## Calculated net spin moment per atom, volume per atom and density for crystals that contain germanium

Calculated quantities: net spin moment per atom, volume per atom and density. Set: 8 crystals that contain germanium. Method: PBE. Program: unnamed code.

\begin{tabular}{lrrrr}
\hline
crystal & structure & net moment per atom (μB) & volume per atom (Å³) & density (g/cm³) \\
\hline
Sc2V2SiGe & P4mm & 0.15 & 16.93 & 4.78 \\
TiCoGe & P31m & 0.10 & 13.78 & 7.21 \\
Ti3Co3SiGe2 & P-6 & 0.06 & 13.52 & 6.74 \\
CoRuSiGe & P2\_1 & 0.24 & 13.03 & 8.31 \\
Ti2GeO4 & spinel & 0.23 & 12.20 & 4.52 \\
Co3IrSiGe & Pm & 0.28 & 12.03 & 10.80 \\
Cu4SiGeO8 & I-4 & 0.28 & 12.02 & 4.76 \\
TiCo4Ge & P-6m2 & 0.16 & 11.79 & 8.36 \\
\hline
\end{tabular}

From these data, no systematic connection between volume per atom and density can be stated. Density is the mean atomic mass divided by the volume per atom. With the mass in u and the volume in Å³, the quotient is multiplied by 1.6605 to give g/cm³. Density ranges from 4.52 g/cm³ for Ti2GeO4 to 10.80 g/cm³ for Co3IrSiGe.